## Substitution energy, distance to the site's neighbours, change in volume per atom and gap between filled and empty levels in point defects in crystals that contain bromine

What follows is a table of substitution energy, distance to the site's neighbours, change in volume per atom and gap between filled and empty levels for 6 point defects in crystals that contain bromine, all of it calculated with PBE in the unnamed plane-wave code.

\begin{tabular}{lrrrrrr}
\hline
crystal & crystal structure & defect & substitution energy (eV) & mean distance to neighbours (Å) & change in volume (\%) & gap between filled and empty levels (eV) \\
\hline
KBa2AsBr2 & P-6m2 & Sr-doped, cell of 24 atoms & 0.165 & 3.380 & -1.3 & 1.06 \\
AuBr & Fddd & S-doped, +2\% biaxial strain in the (110) plane, cell of 32 atoms & 0.898 & 2.240 & -1.1 & 0.33 \\
SrHBr & P4/nmm & S-doped, cell of 48 atoms & 2.328 & 3.084 & -0.4 & 0.54 \\
Ag3Br2Cl & P-3m1 & Zn-doped, cell of 24 atoms & 0.304 & 2.757 & -0.3 & 0.00 \\
Ag4Br3Cl & Pm-3m & Zn-doped, cell of 32 atoms & 0.287 & 2.753 & -0.1 & 0.00 \\
Cs2BrCl & R-3m & I-doped, cell of 28 atoms & 0.491 & 3.798 & 1.4 & 4.18 \\
\hline
\end{tabular}

I see a general tendency for the gap between filled and empty levels to be larger when the distance to the site's neighbours is larger. It is a tendency, not a law. Zn-doped Ag3Br2Cl and S-doped AuBr break the pattern. With 2.757 Å, Zn-doped Ag3Br2Cl has the larger distance to the site's neighbours (against 2.240 Å for S-doped AuBr), while its gap between filled and empty levels of 0.00 eV is smaller than the 0.33 eV of S-doped AuBr.

I treat the defects as neutral and quote their energies for atoms exchanged with the pure elements.